# Calculated mean nearest-neighbour distance, work function and surface energy of films with (110) faces

The mean nearest-neighbour distance, work function and surface energy of 7 films with (110) faces were calculated with LDA in Quantum ESPRESSO, and the results are collected in the following table.

| crystal | crystal structure | film | mean nearest-neighbour distance (Å) | work function (eV) | surface energy (J/m²) |
|---|---|---|---|---|---|
| AlCo(110) | CsCl type | 5.9 Å | 2.39 | 5.1 | 2.579 |
| TaW3(110) | Fm-3m | 9.0 Å | 2.67 | 5.0 | 3.526 |
| MnCo2Si(110) | Heusler | 7.8 Å | 2.32 | 5.1 | 2.583 |
| AlRu(110) | CsCl type | 6.3 Å | 2.54 | 5.0 | 2.619 |
| AuSn4(110) | Ccce | 11.4 Å | 2.77 | 4.4 | 0.637 |
| HfTiN2(110) | P4/mmm | 4.3 Å | 2.08 | 3.0 | 1.802 |
| TiRu(110) | CsCl type | 10.7 Å | 2.56 | 4.8 | 3.013 |

Within this set, the surface energy gives no useful indication of the mean nearest-neighbour distance.